# Crystals that contain aluminium: calculated effective hole mass and band gap

Calculations with r2SCAN+D3(BJ) in GPAW yielded the effective hole mass and band gap of 11 crystals that contain aluminium, which are listed below. Prior to these calculations, the geometries were relaxed with r2SCAN. The mean atomic mass is not a calculated quantity but follows directly from the chemical formula.

```
crystal             mean atomic mass (u)  hole mass (mₑ)  band gap (eV)
AlGaIn2As4 (Cm)                     78.3            0.12           0.71
Al3GaSb2As2 (Amm2)                  68.0            0.18           0.81
Al2Ga4As3P3 (Pm)                    54.2            0.22           1.59
Al3GaSbAs3 (Amm2)                   62.1            0.22           0.53
Al3SbAs2 (I-4m2)                    58.8            0.24           1.52
AlAuSe2 (I-42d)                     95.5            0.28           0.63
Al2SbAs (P3m1)                      62.7            0.29           0.88
Al3As2P (I-4m2)                     43.6            0.30           1.81
Al3As2P (P3m1)                      43.6            0.30           1.75
ZnAlAsS (R3m)                       49.8            0.30           1.81
Al5As3P2 (Imm2)                     42.2            0.35           1.76
```

The effective hole mass is largest for Al5As3P2 (0.35 mₑ) and smallest for AlGaIn2As4 (0.12 mₑ). For most of the crystals, a higher mean atomic mass goes together with a smaller effective hole mass. Not all crystals follow this pattern. The mean atomic mass is higher for Al2SbAs (62.7 u) than for Al2Ga4As3P3 (54.2 u), whereas the effective hole mass of Al2SbAs (0.29 mₑ) is larger than that of Al2Ga4As3P3 (0.22 mₑ). Another departure concerns AlAuSe2, whose mean atomic mass of 95.5 u exceeds the 62.1 u of Al3GaSbAs3, while its effective hole mass of 0.28 mₑ is larger than the 0.22 mₑ obtained for Al3GaSbAs3. Averaged over the 4 crystals that contain gallium, the effective hole mass is 0.18 mₑ, and over the others 0.29 mₑ.